Formation energy, volume per atom and bulk modulus for a set of crystals that contain silicon

Calculated values of formation energy, volume per atom and bulk modulus are reported here for 7 crystals that contain silicon. All calculations used optB88-vdW as implemented in VASP.

| crystal | formation energy (eV/atom) | volume per atom (Å³) | bulk modulus (GPa) |
|---|---|---|---|
| MnAlCoSi (F-43m) | -0.40 | 11.2 | 205 |
| CoSi2 (fluorite) | -0.37 | 12.9 | 170 |
| WSiGe (I4mm) | 0.01 | 14.8 | 186 |
| TiPtSi (half-Heusler) | -0.92 | 17.1 | 165 |
| HfPtSi (half-Heusler) | -0.98 | 18.9 | 162 |
| ZrPtSi (half-Heusler) | -1.01 | 19.3 | 154 |
| Si3Sn5 (P-43m) | 0.15 | 30.1 | 49 |

The bulk modulus ranges from 49 GPa for Si3Sn5 to 205 GPa for MnAlCoSi. The data show a tendency for volume per atom to decrease as bulk modulus increases: entries with a higher bulk modulus mostly have a smaller volume per atom. WSiGe and CoSi2 do not follow this tendency. WSiGe has the higher bulk modulus (186 GPa against 170 GPa), but its volume per atom is larger (14.8 Å³ against 12.9 Å³). The series TiPtSi 165 GPa, ZrPtSi 154 GPa, HfPtSi 162 GPa shows no steady trend in bulk modulus, although only one element changes down its group.